The table lists 14 crystals of space group Pm with their band gaps. We calculated these values with HSE06, using VASP 6.6.1. All structures had been relaxed with PBE+D3(BJ) before these calculations. We list the mean atomic mass for reference. It derives from the formula, not from the calculations.

| crystal | mean atomic mass (u) | band gap (eV) |
|---|---|---|
| In8Te2Se5S | 100 | 0.99 |
| GaInTeSe | 98 | 0.70 |
| WMoTe4 | 132 | 0.00 |
| W3MoTe3Se5 | 119 | 1.13 |
| HfTiBrN2Cl | 62 | 2.15 |
| TaInSe2S2 | 86 | 0.59 |
| ScSb3Te5Se | 113 | 0.72 |
| WMoTe2Se2 | 115 | 1.28 |
| NbAlBr2N2 | 51 | 2.00 |
| LiInBiSb7Te14 | 124 | 0.00 |
| Ga8Te2Se5S | 77 | 1.37 |
| WMoTeSe2S | 100 | 1.20 |
| GeSnSeS3 | 61 | 1.16 |
| Al8Te2Se5S | 56 | 1.66 |

The band gap decreases monotonically in Al8Te2Se5S 1.66 eV, Ga8Te2Se5S 1.37 eV, In8Te2Se5S 0.99 eV, where one element goes down its group. In most cases, the crystals with a higher mean atomic mass have a smaller band gap.

WMoTe2Se2 and TaInSe2S2 run against this trend. WMoTe2Se2 has the higher mean atomic mass (115 u against 86 u). Yet its band gap is larger (1.28 eV against 0.59 eV). W3MoTe3Se5 and GaInTeSe form one more exception. The higher mean atomic mass belongs to W3MoTe3Se5 (119 u, compared with 98 u for GaInTeSe). The band gap of W3MoTe3Se5, at 1.13 eV, is larger than the 0.70 eV found for GaInTeSe. The mean atomic mass barely separates HfTiBrN2Cl (62 u) from GeSnSeS3 (61 u). The band gap does, with 2.15 eV against 1.16 eV.